Computed values for crystals that contain arsenic: mean nearest-neighbour distances

I calculated the mean nearest-neighbour distances of 14 crystals that contain arsenic with vdW-DF-C09, using SIESTA 5.4.2, and put the results in the table below. The mean atomic mass isn't a calculated result. It follows directly from the formula.

| crystal | mean atomic mass (u) | mean nearest-neighbour distance (Å) |
|---|---|---|
| GaIn4Sb2As3 (R3m) | 99.7 | 2.67 |
| GaInSbAs (R3m) | 95.3 | 2.63 |
| In6SbAsP4 (C222) | 84.1 | 2.61 |
| GaInSbAs (Pmm2) | 95.3 | 2.60 |
| Nb2AsP (Imm2) | 72.9 | 2.56 |
| Ta2AsP (Imm2) | 116.9 | 2.54 |
| GaIn3As2P2 (R3m) | 78.2 | 2.54 |
| CdSiAsCl (P3m1) | 62.7 | 2.53 |
| AlIn3As2P2 (Cm) | 72.9 | 2.50 |
| Al3InAs4 (P-43m) | 61.9 | 2.50 |
| Al3As2P (P3m1) | 43.6 | 2.43 |
| Al7InAs3P5 (Cm) | 42.7 | 2.41 |
| Li6NbAsO8 (P2) | 21.1 | 1.95 |
| TaNb2AsO10 (Pm) | 43.0 | 1.85 |

Of all the entries, GaIn4Sb2As3 comes out with the largest mean nearest-neighbour distance (2.67 Å), while the smallest mean nearest-neighbour distance belongs to TaNb2AsO10 (1.85 Å). Crystals with a higher mean atomic mass mostly have a larger mean nearest-neighbour distance as well, though not in every case.

One case that doesn't fit is Ta2AsP compared with In6SbAsP4. The mean atomic mass of Ta2AsP is 116.9 u and that of In6SbAsP4 is 84.1 u, but the mean nearest-neighbour distance of Ta2AsP (2.54 Å) is smaller than the 2.61 Å of In6SbAsP4. The mean atomic mass of Al3As2P (43.6 u) is very close to that of TaNb2AsO10 (43.0 u). Their mean nearest-neighbour distance is not: I get 2.43 Å and 1.85 Å.